Listed are 11 crystals of space group C222 with their formation energy and minimum optical phonon frequency, each calculated with PET-OMAD-S in UPET 0.3.1.

```
crystal,formation energy (eV/atom),min. optical phonon at Γ (cm⁻¹)
ZnPdPb8,-0.028,24.69
AlGa2In3Sb6,-0.087,44.42
Ga3Ge2BiSe8,-0.249,-113.06
Al8Cu3Pt,-0.311,59.74
Ga6SbAsP4,-0.311,70.46
HfW2Si6,-0.440,122.50
Ta2MoSi6,-0.562,129.27
Hf2TiSi6,-0.594,89.44
ZrHf2MoSi8,-0.600,122.36
Ta2NbSi6,-0.607,121.70
Ti2TaSi6,-0.636,109.56
```

At the extremes of formation energy stand ZnPdPb8 with -0.028 eV/atom and Ti2TaSi6 with -0.636 eV/atom. The formation energy and the minimum optical phonon frequency tend to move in opposite directions across the table. A counterexample is Ta2MoSi6, whose formation energy of -0.562 eV/atom is higher than the -0.636 eV/atom of Ti2TaSi6, while its minimum optical phonon frequency, 129.27 cm⁻¹, is higher than the 109.56 cm⁻¹ found for Ti2TaSi6. Also contrary to the tendency, HfW2Si6 has a higher formation energy than Hf2TiSi6, -0.440 eV/atom compared with -0.594 eV/atom, while its minimum optical phonon frequency, at 122.50 cm⁻¹, is higher than the 89.44 cm⁻¹ found for Hf2TiSi6. Averaged over the 6 crystals that contain silicon, the formation energy is -0.573 eV/atom, against -0.197 eV/atom for the rest.

Imaginary phonon frequencies are listed in the table as negative values. Where they occur, the structure is not stable in the given form.